### Computed Debye temperature, band gap and shear modulus of crystals with the rock-salt structure

All values in the table below are results of calculations with PBEsol in SIESTA. They give the Debye temperature, band gap and shear modulus of 10 crystals with the rock-salt structure.

| crystal | elastic Debye temperature (K) | band gap (eV) | shear modulus (GPa) |
|---|---|---|---|
| BaTe | 181.52 | 1.92 | 19 |
| MgTe | 296.33 | 0.41 | 34 |
| ZrC | 711.35 | 0.00 | 174 |
| KH | 322.52 | 3.23 | 11 |
| YSb | 274.46 | 0.00 | 39 |
| HfC | 553.25 | 0.00 | 193 |
| SrTe | 216.35 | 1.92 | 23 |
| CsF | 177.38 | 5.51 | 12 |
| ScBi | 230.09 | 0.00 | 34 |
| CaTe | 258.69 | 1.60 | 27 |

A larger band gap goes, as a rule, with a lower shear modulus. Of CsF and KH, it is CsF that has the larger band gap (5.51 eV, against 3.23 eV for KH). Its shear modulus, however, is higher: 12 GPa against 11 GPa.